### Crystals with the cubic perovskite structure that contain fluorine: calculated shear modulus, lattice parameter a and transverse speed of sound

For 6 crystals with the cubic perovskite structure that contain fluorine, the shear modulus, lattice parameter a and transverse speed of sound given below were calculated with SevenNet-0 using SevenNet.

| crystal | shear modulus (GPa) | a (Å) | transverse speed of sound (km/s) |
|---|---|---|---|
| RbMgF3 | 37.88 | 4.130 | 3.104 |
| RbZnF3 | 31.02 | 4.189 | 2.571 |
| KMnF3 | 26.55 | 4.264 | 2.865 |
| NaAgF3 | 8.52 | 4.346 | 1.497 |
| RbCdF3 | 22.15 | 4.508 | 2.189 |
| RbHgF3 | 14.50 | 4.632 | 1.590 |

Of all entries, RbMgF3 has the highest transverse speed of sound (3.104 km/s) and NaAgF3 has the lowest (1.497 km/s). A higher shear modulus tends to go with a higher transverse speed of sound in this table. The tendency does not hold for RbZnF3 and KMnF3. Although RbZnF3 has the higher shear modulus, 31.02 GPa compared with 26.55 GPa, its transverse speed of sound of 2.571 km/s is lower than the 2.865 km/s of KMnF3. Along RbZnF3 2.571 km/s, RbCdF3 2.189 km/s, RbHgF3 1.590 km/s, where one element is replaced by the next in its group, the transverse speed of sound drops step by step.